We ran r2SCAN calculations in VASP on 13 films that contain indium, and what you see in the table are the resulting ionisation energy, electron affinity, mean nearest-neighbour distance and surface energy.

```
crystal           crystal structure    film  ionisation energy (eV)  electron affinity (eV)  mean nearest-neighbour distance (Å)  surface energy (J/m²)
Al3InN4(010)                     Cm   6.4 Å                   5.712                   3.565                                 1.86                   1.99
AlInO3(11-20)                   R3m   8.1 Å                   6.695                   4.600                                 1.89                   1.47
InAlN2(010)                      Cm   5.0 Å                   5.323                   4.238                                 1.90                   1.89
InN(110)                zinc blende   5.4 Å                   5.272                   4.519                                 2.09                   1.57
In2O3(001)                     C2/m  13.2 Å                   6.724                   5.384                                 2.13                   0.96
Sc5InN6(100)                   C2/m  14.3 Å                   3.541                   2.983                                 2.17                   2.93
Ga2InAsP2(010)                   Cm   4.0 Å                   5.629                   3.559                                 2.35                   0.60
AlGa3InP5(11-20)                R3m   7.8 Å                   5.656                   4.054                                 2.35                   0.83
GaInTeS2(010)                  Imm2  15.0 Å                   5.498                   3.375                                 2.41                   0.45
AlIn2SbP2(010)                 Imm2   4.3 Å                   4.668                   3.421                                 2.46                   0.54
In5As4P(11-20)                  R3m   8.6 Å                   5.205                   3.963                                 2.60                   0.58
AlIn2SbAs2(010)                Imm2   6.4 Å                   4.860                   4.630                                 2.61                   0.64
InAs(110)               zinc blende  12.9 Å                   5.100                   4.225                                 2.63                   0.57
```

Among these crystals, Sc5InN6(100) has the highest surface energy, 2.93 J/m², while GaInTeS2(010) has the lowest, 0.45 J/m². Now compare surface energy with mean nearest-neighbour distance: crystals with a higher surface energy mostly have a smaller mean nearest-neighbour distance. If you compare Sc5InN6(100) with AlInO3(11-20), it goes against the trend. Sc5InN6(100) has the higher surface energy (2.93 J/m² against 1.47 J/m²), and still its mean nearest-neighbour distance (2.17 Å) is larger than that of AlInO3(11-20) (1.89 Å). Another case of the same kind is AlIn2SbAs2(010) next to GaInTeS2(010). Here AlIn2SbAs2(010) sits at 0.64 J/m² in surface energy and GaInTeS2(010) at 0.45 J/m², so AlIn2SbAs2(010) is the one whose surface energy is higher. Even so, AlIn2SbAs2(010) has a mean nearest-neighbour distance of 2.61 Å, which is larger than the 2.41 Å of GaInTeS2(010). Averaged over the 4 crystals that contain nitrogen, the surface energy is 2.10 J/m², while the others come to 0.74 J/m².